## Point defects in crystals that contain indium: maximum atomic spin moment and gap between filled and empty levels

Calculations with PBE in CP2K 2026.2 supplied the maximum atomic spin moment and gap between filled and empty levels for the 6 point defects in crystals that contain indium listed here.

| crystal | crystal structure | defect | max. spin moment of an atom (μB) | gap between filled and empty levels (eV) |
|---|---|---|---|---|
| In2SeS | – | 11.1% Sb, sheet | 0.480 | 0.00 |
| YInO3 | R32 | N-doped, cell of 30 atoms | 0.908 | 0.69 |
| Al2GaInO6 | R3 | 16.7% N | 0.865 | 0.65 |
| ScAlIn2O6 | R3 | Cd-doped, cell of 40 atoms | 0.130 | 0.00 |
| Sc2AlInO6 | R3 | W-doped, cell of 40 atoms | 2.616 | 0.99 |
| InCuSe2 | P3m1 | Cu-on-In antisite, cell of 36 atoms | 0.000 | 0.00 |

Crystals with a larger gap between filled and empty levels tend, on the whole, to have a larger maximum atomic spin moment as well.